The table below lists the basal-plane Drude plasma energy, mean nearest-neighbour distance and product of resistivity and mean free path of 9 crystals that contain nitrogen, all calculated with r2SCAN in the unnamed plane-wave code. Not every crystal in this list is necessarily one that can be made, since calculations of this kind don't show that, and some exist only on paper.

```
crystal   structure  basal-plane Drude plasma energy (eV)  mean nearest-neighbour distance (Å)  resistivity × mean free path (×10⁻¹⁶ Ω m²)
Hf2CN         P-3m1                                   3.8                                2.288                                       14.28
Sc2N       I4_1/amd                                   2.2                                2.234                                       18.68
HfNb2CN2     I4/mmm                                   8.4                                2.199                                        7.40
TaMoN        P4/nmm                                   5.0                                2.192                                       12.58
NbVCN          P3m1                                   4.5                                2.115                                       10.11
Ti2NbCN2       I4mm                                   7.8                                2.111                                        8.28
ZrHfSiN3       I4mm                                   4.8                                2.005                                       22.98
AlWCN          P3m1                                   3.0                                1.956                                       24.30
LaN2         I4/mmm                                   4.7                                1.694                                        9.17
```

On the whole, the basal-plane Drude plasma energy and the product of resistivity and mean free path move in opposite directions: a higher basal-plane Drude plasma energy tends to come with a smaller product of resistivity and mean free path. TaMoN and LaN2 do not follow this. The basal-plane Drude plasma energy of TaMoN is higher (5.0 eV versus 4.7 eV), but its product of resistivity and mean free path of 12.58 ×10⁻¹⁶ Ω m² is larger than the 9.17 ×10⁻¹⁶ Ω m² of LaN2. Likewise, ZrHfSiN3 has the higher basal-plane Drude plasma energy when set against Hf2CN (4.8 eV and 3.8 eV), yet its product of resistivity and mean free path is larger, with 22.98 ×10⁻¹⁶ Ω m² for ZrHfSiN3 and 14.28 ×10⁻¹⁶ Ω m² for Hf2CN.